### Results for crystals that contain cadmium: effective electron mass and minimum direct gap

Below are 6 crystals that contain cadmium with their effective electron mass and minimum direct gap. The values come from calculations with WC, run in Quantum ESPRESSO. The geometries come from an earlier relaxation with PBEsol. The mean atomic mass is not a calculated result. It follows from the formula.

```
crystal     structure  electron mass (mₑ)  mean atomic mass (u)  minimum direct gap (eV)
MgCdTe2          P3m1                0.11                 97.98                      1.3
Cd5HgSe3S3         Cm                0.05                 91.31                      0.4
MgCd2Te3         P3m1                0.09                105.32                      1.0
ZnCdSn2O6          R3                0.17                 51.12                      1.2
Hf2ZnCdO6          R3                0.40                 63.08                      3.5
ZnCd2SeS2        P3m1                0.09                 72.22                      0.5
```

At 3.5 eV, the minimum direct gap of Hf2ZnCdO6 is the largest here. The minimum direct gap of Cd5HgSe3S3, 0.4 eV, is the smallest. Most pairs of crystals follow one pattern. The one with the larger effective electron mass also has the larger minimum direct gap. ZnCdSn2O6 and MgCdTe2 go against this. The effective electron mass of ZnCdSn2O6 is larger, 0.17 mₑ against 0.11 mₑ. Yet its minimum direct gap is smaller, 1.2 eV against 1.3 eV.